We calculated the bulk modulus, elastic constant C13 and mean nearest-neighbour distance for 16 crystals of space group I4mm using r2SCAN in the unnamed plane-wave code, and the results are gathered in the table.

| crystal | bulk modulus (GPa) | C13 (GPa) | mean nearest-neighbour distance (Å) |
|---|---|---|---|
| Ti2VC2N | 289.83 | 139 | 2.0980 |
| Ti2NbC2N | 287.93 | 135 | 2.1276 |
| VWGe | 220.55 | 164 | 2.6595 |
| TaWGe | 219.41 | 158 | 2.7576 |
| NbVMo | 206.67 | 148 | 2.6813 |
| TiAlIr | 179.33 | 149 | 2.6208 |
| TiAlRu | 173.31 | 134 | 2.6111 |
| Ta2V2Si4As3P | 166.52 | 79 | 2.5447 |
| Ti2V2Si4As3P | 148.12 | 65 | 2.5293 |
| ScIrSi3 | 138.99 | 112 | 2.4403 |
| TiAlCu | 133.64 | 109 | 2.5936 |
| SrPdGe3 | 79.85 | 61 | 2.6765 |
| Ca4BiSbO | 46.98 | 26 | 2.7120 |
| KNa2CuO2 | 43.68 | 37 | 2.1066 |
| KNa2AgO2 | 42.59 | 36 | 2.2040 |
| BaSr2CaSb2O | 36.67 | 22 | 2.8250 |

Crystals with a higher elastic constant C13 tend to have a higher bulk modulus as well, though the trend has exceptions. TaWGe runs against this trend. Its elastic constant C13 is higher than that of Ti2VC2N (158 GPa against 139 GPa), yet its bulk modulus is lower (219.41 GPa against 289.83 GPa). The 4 crystals that contain oxygen have a mean elastic constant C13 of 30 GPa. The others average 121 GPa. The elastic constant C13 barely separates Ti2NbC2N from TiAlRu, 135 GPa against 134 GPa, while the bulk modulus does: 287.93 GPa for Ti2NbC2N and 173.31 GPa for TiAlRu.